For 15 point defects in crystals that contain bromine we calculated the change in volume per atom and distance to the site's neighbours with PBE+D3(BJ) in VASP 6.6.1. The values are set out in the following table.

```
crystal,crystal structure,defect,change in volume (%),mean distance to neighbours (Å)
LaBr2,P6_3/mmc,"Sr-doped, cell of 24 atoms",0.99,3.04
AuBr,P4_2/ncm,"12.5% Cd, +1.2% biaxial strain in the (001) plane",3.20,2.94
ZrBr3,P6_3/mcm,5.56% I,2.01,2.88
MgBr2,CdI2 type,"11.1% In, −0.5% biaxial strain in the (0001) plane",0.84,2.85
Ta2PdBr3N3,Cm,"Te-doped, cell of 27 atoms",0.40,2.85
BeBr2,Ibam,"Sb-doped, cell of 30 atoms",8.62,2.83
In2PBr,Pmn2_1,"Te-doped, cell of 32 atoms",1.26,2.79
Al2Se2BrCl,Pmm2,"6.25% Sb, −1.2% biaxial strain in the (001) plane",1.00,2.68
Ru2I3Br3,Amm2,8.33% Te,-0.59,2.53
TiPBr,Pmmn,"Nb-doped, cell of 24 atoms",-0.50,2.53
CdHgBr4,P-4m2,"Li-doped, +2% biaxial strain in the (001) plane, cell of 24 atoms",-3.03,2.52
MgCdI2Br2,Pmm2,"S-doped, cell of 24 atoms",-2.25,2.48
Bi2BrClO2,Imma,"Pb-doped, cell of 24 atoms",0.76,2.42
TiBrN,Pmmn,12.5% S,-1.18,2.42
NiIBr,R3m,"S-doped, cell of 24 atoms",-2.35,2.30
```

A larger distance to the site's neighbours tends to go with a larger change in volume per atom, although not in every case. This does not hold for every pair. Sr-doped LaBr2 has the larger distance to the site's neighbours (3.04 Å against 2.83 Å for Sb-doped BeBr2), yet its change in volume per atom is smaller: 0.99 % against 8.62 %.